## The Young's modulus, bulk modulus and maximum zone-centre phonon frequency without LO shift of crystals of space group Cmcm

In this table you will find 8 crystals of space group Cmcm. I computed their Young's modulus, bulk modulus and maximum zone-centre phonon frequency without LO shift with PET-OMat-S, running UPET. Unlike the other values, the mean atomic mass follows from the chemical formula and not from the calculations.

| crystal | Young's modulus (GPa) | mean atomic mass (u) | bulk modulus (GPa) | max. phonon at Γ, no LO shift (cm⁻¹) |
|---|---|---|---|---|
| Ta2AlC3 | 467.0 | 70.8 | 272.4 | 699.7 |
| HfTa2C3 | 464.0 | 96.1 | 284.2 | 627.6 |
| MnFe2Co | 311.9 | 56.4 | 132.3 | 304.3 |
| Fe3NiB2 | 305.6 | 41.3 | 230.7 | 523.5 |
| Ta3GeN | 211.9 | 125.9 | 221.0 | 648.3 |
| YMn2GeC | 179.3 | 56.7 | 135.5 | 704.1 |
| LaSi6 | 104.5 | 43.9 | 81.9 | 419.2 |
| HgPdSi2 | 27.0 | 90.8 | 86.9 | 389.9 |

- At one end of the range in bulk modulus stands HfTa2C3 with 284.2 GPa, at the other LaSi6 with 81.9 GPa.
- Where the bulk modulus is higher, the Young's modulus is mostly higher as well.
- Compare Ta3GeN and MnFe2Co. The bulk modulus is 221.0 GPa for Ta3GeN and 132.3 GPa for MnFe2Co, the Young's modulus 211.9 GPa and 311.9 GPa. Here the crystal with the higher bulk modulus has the lower Young's modulus, contrary to the trend.
- The 3 crystals that contain tantalum have a mean bulk modulus of 259.2 GPa, the others one of 133.5 GPa.